We calculated the density of states near the Fermi level and density of 11 crystals of space group P4/mmm. The method was optB86b-vdW, and the program was VASP.

```
crystal,DOS within 0.2 eV of the Fermi level (states/eV per atom),density (g/cm³)
Al7In,0.4,3.55
ScBi2S4I,0.1,4.49
MgZr2BrN3,0.2,5.44
TiMoN2,0.6,7.30
ZnNiCu2,0.3,8.88
InNiCu2,0.5,9.21
TiTaNb2N4,0.5,9.26
Nb2CoRu,1.1,9.51
NbIr,0.8,14.94
NiW,0.9,15.34
CuIr,1.6,16.04
```

Of all crystals listed, CuIr has the highest density of states near the Fermi level (1.6 states/eV per atom). ScBi2S4I has the lowest density of states near the Fermi level (0.1 states/eV per atom). The density generally increases with the density of states near the Fermi level. This holds for most, though not necessarily all, of the crystals. Compare Al7In with MgZr2BrN3. The density of states near the Fermi level is 0.4 states/eV per atom for Al7In and 0.2 states/eV per atom for MgZr2BrN3. The density, however, is 3.55 g/cm³ for Al7In and 5.44 g/cm³ for MgZr2BrN3, so that of Al7In is lower.